The following table gives calculated values of band gap, lattice parameter a and effective electron mass for 7 crystals of space group Imma that contain oxygen. All calculations used LDA and were run in VASP.

```json
[
  {"crystal": "LiAlH2CO5", "band gap (eV)": 5.14, "a (Å)": 5.5035, "electron mass (mₑ)": 2.1},
  {"crystal": "ScZnAlO4", "band gap (eV)": 3.52, "a (Å)": 5.7889, "electron mass (mₑ)": 0.4},
  {"crystal": "AlAgH2CO5", "band gap (eV)": 2.42, "a (Å)": 5.6665, "electron mass (mₑ)": 0.6},
  {"crystal": "MgGe2O4", "band gap (eV)": 1.08, "a (Å)": 5.6224, "electron mass (mₑ)": 0.5},
  {"crystal": "Mg2PtO4", "band gap (eV)": 1.02, "a (Å)": 5.8680, "electron mass (mₑ)": 0.7},
  {"crystal": "RbVCrO6", "band gap (eV)": 0.68, "a (Å)": 6.7984, "electron mass (mₑ)": 0.5},
  {"crystal": "BaPbO3", "band gap (eV)": 0.32, "a (Å)": 5.9847, "electron mass (mₑ)": 0.5}
]
```

The largest lattice parameter a in the table belongs to RbVCrO6, with 6.7984 Å. The smallest belongs to LiAlH2CO5, with 5.5035 Å. Crystals with a larger lattice parameter a tend to have a smaller band gap. Compare ScZnAlO4 and MgGe2O4: the lattice parameter a is 5.7889 Å for ScZnAlO4 and 5.6224 Å for MgGe2O4, so ScZnAlO4 has the larger lattice parameter a. Its band gap, however, is larger: 3.52 eV against 1.08 eV.